# Overview of density and minimum direct gap in crystals of space group Imm2

Below are the density and minimum direct gap of 14 crystals of space group Imm2. All values were calculated with PBE+D4 using CP2K.

<table>
<tr><th>crystal</th><th>density (g/cm³)</th><th>minimum direct gap (eV)</th></tr>
<tr><td>AlGa2As2P</td><td>4.4</td><td>1.111</td></tr>
<tr><td>Zn2CdO3</td><td>6.0</td><td>0.147</td></tr>
<tr><td>B4PN3</td><td>2.3</td><td>1.411</td></tr>
<tr><td>Al2GaAs3</td><td>4.2</td><td>1.428</td></tr>
<tr><td>Al3GaInP5</td><td>3.3</td><td>1.466</td></tr>
<tr><td>AlB3N4</td><td>2.5</td><td>3.116</td></tr>
<tr><td>P3N5</td><td>3.7</td><td>3.109</td></tr>
<tr><td>Ga4PN3</td><td>5.4</td><td>0.289</td></tr>
<tr><td>In5AsP4</td><td>4.9</td><td>0.310</td></tr>
<tr><td>Al3AsP2</td><td>2.9</td><td>1.598</td></tr>
<tr><td>NaLiC2</td><td>1.5</td><td>3.765</td></tr>
<tr><td>NaNO2</td><td>2.1</td><td>2.618</td></tr>
<tr><td>In3AsP2</td><td>5.0</td><td>0.181</td></tr>
<tr><td>HgO</td><td>10.2</td><td>0.210</td></tr>
</table>

- Of all entries, NaLiC2 has the largest minimum direct gap, at 3.765 eV, and Zn2CdO3 the smallest, at 0.147 eV.
- Crystals with a larger minimum direct gap mostly have a lower density.
- Against the tendency, P3N5 has a larger minimum direct gap than B4PN3 (3.109 eV against 1.411 eV) and still a density that is higher, 3.7 g/cm³ against 2.3 g/cm³.
- A further exception is AlB3N4: its minimum direct gap of 3.116 eV is larger than the 2.618 eV of NaNO2, yet its density, 2.5 g/cm³, is higher than that of NaNO2 (2.1 g/cm³).